## Table of densities of states near the Fermi level for crystals of three elements

This table gives the densities of states near the Fermi level of 10 crystals of three elements as calculated with LDA in VASP. The structures used here had been relaxed beforehand with a different method, PBE. The column of mean atomic mass comes from the formula, not from the calculations.

| crystal | structure | mean atomic mass (u) | DOS within 0.2 eV of the Fermi level (states/eV per atom) |
|---|---|---|---|
| VSiC2 | P3m1 | 26 | 0.5 |
| V6AlP | Pm-3 | 45 | 1.4 |
| Ni3IrSi4 | Pm | 60 | 0.3 |
| NbV2Ga | Ama2 | 66 | 1.6 |
| ZrNb2C | P6_3/mmc | 72 | 1.0 |
| TiGaSb | Fdd2 | 80 | 0.4 |
| TiGa6W | C2/m | 81 | 0.3 |
| Cu3Ag3Sn2 | Pmm2 | 94 | 0.3 |
| Hf4CN3 | Cmmm | 96 | 0.3 |
| Ta2AsP | Imm2 | 117 | 0.1 |

Of all crystals in the table, NbV2Ga has the highest density of states near the Fermi level, at 1.6 states/eV per atom, and Ta2AsP the lowest, at 0.1 states/eV per atom. Crystals with a higher mean atomic mass tend to have a lower density of states near the Fermi level. Compare NbV2Ga with VSiC2: although NbV2Ga has the higher mean atomic mass, 66 u as opposed to 26 u, its density of states near the Fermi level (1.6 states/eV per atom) is higher than that of VSiC2 (0.5 states/eV per atom). For the 3 crystals that contain vanadium, the density of states near the Fermi level averages 1.2 states/eV per atom. The others average 0.4 states/eV per atom.